**Computed surface energy, density of states near the Fermi level and mean nearest-neighbour distance of films with (10-10) faces that contain hafnium**

For 16 films with (10-10) faces that contain hafnium, we calculated surface energy, density of states near the Fermi level and mean nearest-neighbour distance with PBEsol as implemented in VASP, and the results are collected below.

| crystal | crystal structure | film | surface energy (J/m²) | DOS within 0.2 eV of the Fermi level (states/eV per atom) | mean nearest-neighbour distance (Å) |
|---|---|---|---|---|---|
| HfTi2N3(10-10) | P-3m1 | 10.6 Å | 2.88 | 0.45 | 2.0429 |
| ZrHf2CN2(10-10) | P-3m1 | 5.6 Å | 3.12 | 0.50 | 2.0612 |
| ZrHfN2(10-10) | R-3m | 5.5 Å | 2.90 | 0.44 | 2.0643 |
| HfTa2C3(10-10) | P-3m1 | 8.3 Å | 4.04 | 0.36 | 2.0823 |
| ZrHf2C3(10-10) | P-3m1 | 5.7 Å | 4.14 | 0.67 | 2.1272 |
| Zr2HfCN2(10-10) | P-3m1 | 8.4 Å | 2.95 | 0.34 | 2.1372 |
| Hf3CN2(10-10) | P6_322 | 14.2 Å | 3.36 | 0.42 | 2.2036 |
| HfN(10-10) | NiAs type | 10.8 Å | 2.47 | 0.37 | 2.2066 |
| HfNi2Sb(10-10) | P6_3/mmc | 10.8 Å | 2.30 | 0.71 | 2.4801 |
| HfAlNi(10-10) | P-62m | 11.8 Å | 2.43 | 0.60 | 2.5106 |
| HfReSi(10-10) | P-62m | 12.0 Å | 3.09 | 0.49 | 2.5488 |
| HfRe2(10-10) | P6_3/mmc | 4.5 Å | 3.29 | 1.51 | 2.6123 |
| HfAl2(10-10) | P6_3/mmc | 4.5 Å | 1.84 | 0.80 | 2.6875 |
| ZrHf(10-10) | R-3m | 3.6 Å | 1.76 | 1.69 | 2.9078 |
| ScHf5(10-10) | P-62m | 19.1 Å | 2.15 | 0.79 | 3.0429 |
| Hf(10-10) | hcp | 21.9 Å | 2.03 | 1.01 | 3.0660 |

There is a clear tendency in the table for a larger mean nearest-neighbour distance to come with a higher density of states near the Fermi level. Look at Zr2HfCN2(10-10) and HfTi2N3(10-10) to see that the rule is not strict: Zr2HfCN2(10-10) has a larger mean nearest-neighbour distance (2.1372 Å against 2.0429 Å), but a lower density of states near the Fermi level (0.34 states/eV per atom against 0.45 states/eV per atom). Of all entries, Hf(10-10) has the largest mean nearest-neighbour distance, at 3.0660 Å, and HfTi2N3(10-10) the smallest, at 2.0429 Å.